For 15 point defects in crystals that contain cadmium, substitution energy and maximum atomic spin moment were calculated with PBEsol using the unnamed plane-wave code. The results are given below.

\begin{tabular}{lrrrr}
\hline
crystal & crystal structure & defect & substitution energy (eV) & max. spin moment of an atom (μB) \\
\hline
EuCd2As2 & P-3m1 & Ba-doped, cell of 30 atoms & 0.139 & 6.8 \\
MnCdSe2 & Cm & S-doped, cell of 32 atoms & -0.258 & 4.0 \\
Ga4CdO7 & C2/c & Ni-doped, cell of 24 atoms & 4.029 & 1.8 \\
CdS & zinc blende & Pd-doped, cell of 32 atoms & 2.385 & 0.8 \\
CdSe & wurtzite & Pd-doped, cell of 36 atoms & 2.195 & 0.7 \\
CdGeP2 & I-42d & Nb-doped, cell of 32 atoms & 0.523 & 0.5 \\
MgCdSiSnO6 & R3 & Au-doped, cell of 40 atoms & 7.879 & 0.4 \\
Mg2CdSe3 & Cc & As-doped, cell of 36 atoms & 2.789 & 0.3 \\
MgCdSeS & Pmm2 & As-doped, cell of 32 atoms & 2.792 & 0.3 \\
ZnCdTe2 & Cm & Sb-doped, cell of 32 atoms & 2.282 & 0.3 \\
BeCd3S4 & P-43m & Bi-doped, cell of 32 atoms & 3.355 & 0.2 \\
CdCu2GeS4 & Pmn2\_1 & Br-doped, cell of 32 atoms & 0.991 & 0.2 \\
Cd2SiGeO6 & R3 & Bi-doped, cell of 40 atoms & 6.308 & 0.1 \\
TaGaCd2P4 & Pmm2 & Si-doped, cell of 32 atoms & 1.925 & 0.1 \\
CdSnO3 & R-3 & In-doped, cell of 40 atoms & -0.515 & 0.1 \\
\hline
\end{tabular}

The values of substitution energy and maximum atomic spin moment in the table are not related in a clear way.